**Computed Young's modulus, electronic permittivity and Debye temperature of crystals that contain oxygen**

We calculate the Young's modulus, electronic permittivity and Debye temperature of 14 crystals that contain oxygen with PBE in VASP and collect the values in the table below.

```
crystal             structure  Young's modulus (GPa)  electronic relative permittivity  elastic Debye temperature (K)
SnPbO3       cubic perovskite                    202                              6.25                          412.2
Yb4SO3                  Pm-3m                    167                              4.48                          343.4
Cs2Al2S3O                R-3m                     50                              3.71                          268.3
ZrTiPb2O6                Amm2                     69                              6.14                          257.5
AlGaIn2O6                  R3                    204                              4.50                          526.6
Mg3ZnO4                 Pm-3m                    254                              3.72                          756.0
BaNa2MgPNO8                P3                     98                              2.86                          465.1
CdMoSnO6                 P312                     93                              5.84                          342.8
SnSiO4                     Cc                     29                              2.38                          246.8
CaTiO3       cubic perovskite                    260                              6.31                          755.5
MgZnW2O8                   P2                    142                              4.81                          406.5
K2TaSbO6                Fm-3m                    287                              4.60                          615.8
NbAlO4                   Cmmm                    292                              5.15                          739.4
AlGaCu2O4                C2/m                    177                              5.63                          526.8
```

The table shows a tendency for the Young's modulus to increase with the Debye temperature. Mg3ZnO4 breaks the pattern relative to K2TaSbO6. Its Debye temperature is higher (756.0 K against 615.8 K), and still its Young's modulus is lower (254 GPa against 287 GPa). The Young's modulus peaks at 292 GPa for NbAlO4 and bottoms out at 29 GPa for SnSiO4.